Listed below are 15 crystals of three elements with their basal-plane product of resistivity and mean free path, Drude plasma energy and bulk modulus. All values were calculated with r2SCAN, using the unnamed code.

```
crystal,structure,basal-plane product of resistivity and mean free path (×10⁻¹⁶ Ω m²),Drude plasma energy (eV),bulk modulus (GPa)
TaRhRu2,P4/mmm,5.79,7.02,295.05
NiCu2Ag,I4/mmm,10.32,5.92,157.13
CoNiSi4,P4/mmm,13.99,5.81,188.97
Cu2PtRh,I4/mmm,5.86,5.23,212.71
CaAl2Ga2,P-3m1,12.27,5.01,51.21
TiAl2Rh,P4/mmm,8.84,4.95,158.23
ZrVC2,P4/mmm,13.04,4.67,251.51
ZrNbSi,P3m1,10.41,4.43,122.57
TaMoN,R3m,10.60,4.34,299.54
Mo2GeC,P-6m2,19.87,4.09,256.56
Ta3AlRu2,P4/mmm,10.64,3.89,202.24
TaCuW2,P4mm,20.05,3.58,250.96
TiWC,I-4m2,17.46,3.12,226.69
Hf2CO,P-3m1,32.51,3.02,219.82
KTiS2,P-3m1,11.94,2.93,61.22
```

The bulk modulus ranges from 51.21 GPa for CaAl2Ga2 to 299.54 GPa for TaMoN. The basal-plane product of resistivity and mean free path and the bulk modulus appear unrelated across this table. The basal-plane product of resistivity and mean free path hardly differs between ZrNbSi and TaMoN, 10.41 ×10⁻¹⁶ Ω m² and 10.60 ×10⁻¹⁶ Ω m². Their bulk modulus does: 122.57 GPa and 299.54 GPa. Mean bulk modulus: 261.95 GPa for the 4 crystals that contain tantalum, 173.33 GPa for the rest.